For 8 crystals of space group P2_1/m, the bulk modulus, Debye temperature, lattice parameter b and mean nearest-neighbour distance were calculated in SevenNet at the SevenNet-l3i5 level and are listed below.

| crystal | bulk modulus (GPa) | elastic Debye temperature (K) | b (Å) | mean nearest-neighbour distance (Å) |
|---|---|---|---|---|
| YSc2N3 | 178.2 | 708 | 3.29 | 2.270 |
| SiGeSnN4 | 160.8 | 475 | 3.15 | 1.823 |
| ZrGeO4 | 89.3 | 415 | 3.71 | 1.855 |
| Ni2SiGe | 162.6 | 365 | 3.41 | 2.321 |
| GeSn2N4 | 121.9 | 361 | 3.36 | 1.946 |
| Hf2GeN4 | 124.8 | 311 | 3.39 | 1.959 |
| MgMnCo2Ag2 | 103.7 | 291 | 4.06 | 2.514 |
| BaCNClO | 29.5 | 240 | 4.52 | 1.930 |

Where lattice parameter b is larger, Debye temperature is usually lower. Against the tendency, ZrGeO4 shows a larger lattice parameter b than GeSn2N4 (3.71 Å vs. 3.36 Å), while its Debye temperature is higher (415 K vs. 361 K). At the top of the Debye temperature range sits YSc2N3 with 708 K. At the bottom is BaCNClO with 240 K.

Some of these crystals exist only on paper, and calculations like these do not tell which ones can be made.